This table gathers 15 point defects in crystals that contain antimony and gives the change in volume per atom and distance to the site's neighbours of each, as PET-OMat-S predicts them in UPET 0.3.1.

```
crystal     crystal structure                                                defect  change in volume (%)  mean distance to neighbours (Å)
In3Sb2As                 P3m1                            Se-doped, cell of 24 atoms                   1.4                            2.864
AlGaSbP                  P3m1                                              11.1% Hg                   0.4                            2.702
Ca4Sb2Se                P-6m2                                                25% Sn                   0.2                            3.114
InSb              zinc blende                            Sn-doped, cell of 32 atoms                   0.0                            2.819
Mg3SbAs                    Pm                            Si-doped, cell of 30 atoms                  −0.3                            2.646
Ga3InSb4                P-43m                            Cd-doped, cell of 32 atoms                  −0.5                            2.794
Sb                       C2/m  3.12% Ge, +0.75% biaxial strain in the (11-20) plane                  −0.7                            3.074
IrSb3                    Im-3                             S-doped, cell of 32 atoms                  −1.0                            2.739
AlGaIn3Sb5                 Cm                            Si-doped, cell of 30 atoms                  −1.3                            2.661
Ti3Sb                   Pm-3n                                                25% Ga                  −1.6                            2.827
In2SbP                   P3m1                            Zn-doped, cell of 36 atoms                  −1.6                            2.573
Ga7Sb6As                  R3m                             P-doped, cell of 42 atoms                  −1.7                            2.450
GaIn2Sb3                 P3m1                            Si-doped, cell of 24 atoms                  −1.7                            2.667
AlInSbP                   R3m                             S-doped, cell of 28 atoms                  −2.0                            2.592
MnNiSb           half-Heusler                                                25% Ge                  −4.0                            2.467
```

The change in volume per atom ranges from −4.0 % for MnNiSb with 25% Ge up to 1.4 % for Se-doped In3Sb2As. Where the change in volume per atom is larger, the distance to the site's neighbours tends to be larger too. Compare Si-doped Mg3SbAs with Ti3Sb with 25% Ga. The change in volume per atom is larger for Si-doped Mg3SbAs, −0.3 % against −1.6 %, and still the distance to the site's neighbours of Si-doped Mg3SbAs is smaller: 2.646 Å against 2.827 Å.